### Table: minimum direct gaps for crystals of three elements

For this entry we calculated the minimum direct gaps of 17 crystals of three elements, using GLLB-SC as implemented in GPAW 26.7.0. Keep in mind that the geometries were taken from an r2SCAN relaxation done beforehand. Unlike the other columns, the mean atomic mass is simply worked out from the formula.

| crystal | minimum direct gap (eV) | mean atomic mass (u) |
|---|---|---|
| Li3BrO (Pm-3m) | 8.248 | 23.3 |
| TiPN3 (Amm2) | 1.764 | 24.2 |
| ScAlN2 (R3m) | 5.611 | 25.0 |
| YAl3O6 (C2/m) | 8.159 | 26.6 |
| Si2SnO6 (C2/c) | 6.253 | 30.1 |
| GaAlN2 (P-4m2) | 4.557 | 31.2 |
| ZnCu2O4 (I4_1/a) | 1.316 | 36.6 |
| AlGa5P6 (C222) | 2.659 | 46.8 |
| Rb4SiO4 (P-1) | 6.806 | 48.2 |
| Al3SbAs2 (Cm) | 1.883 | 58.8 |
| SrSn6N8 (Imm2) | 3.168 | 60.8 |
| Ca2TeSe (R3m) | 4.957 | 71.7 |
| Mg3ZnTe4 (P-43m) | 3.203 | 81.1 |
| ZnCd2Se3 (I-4m2) | 1.528 | 87.9 |
| Cd4HgSe5 (P3m1) | 0.650 | 104.5 |
| Ag4TeSe (Pc) | 0.373 | 106.3 |
| Ge2SnTe3 (Immm) | 0.318 | 107.8 |

No crystal in the table has a minimum direct gap above that of Li3BrO (8.248 eV) or below that of Ge2SnTe3 (0.318 eV). If you sort by mean atomic mass, you will see the minimum direct gap fall as the mean atomic mass rises for most of the crystals, though not for every one. Take Rb4SiO4 (mean atomic mass 48.2 u, minimum direct gap 6.806 eV) and TiPN3 (mean atomic mass 24.2 u, minimum direct gap 1.764 eV). The first has the higher mean atomic mass, but its minimum direct gap is larger, which goes against the trend. Split the table in two: the 5 crystals that contain oxygen average 6.156 eV in minimum direct gap, and the rest average 2.556 eV.